# Poisson's ratio and formation energy of crystals of two elements

For 12 crystals of two elements, the Poisson's ratio and formation energy were calculated with PBE in GPAW and are given in the table.

| crystal | structure | Poisson's ratio | formation energy (eV/atom) |
|---|---|---|---|
| HfO2 | P4_2/nmc | 0.356 | -3.414 |
| RbF | zinc blende | 0.423 | -2.573 |
| WO3 | P6/mmm | 0.232 | -2.124 |
| HfS | rock salt | 0.358 | -1.115 |
| HfC | rock salt | 0.198 | -0.986 |
| PbS | rock salt | 0.260 | -0.550 |
| Mg3Pd | Cu3Au type | 0.298 | -0.358 |
| GaSb | wurtzite | 0.239 | -0.160 |
| InAs | rock salt | 0.318 | -0.046 |
| InBi | zinc blende | 0.300 | -0.008 |
| ZrHf | WC type | 0.302 | -0.002 |
| InP | WC type | 0.349 | 0.152 |

Here Poisson's ratio and formation energy vary without a clear connection.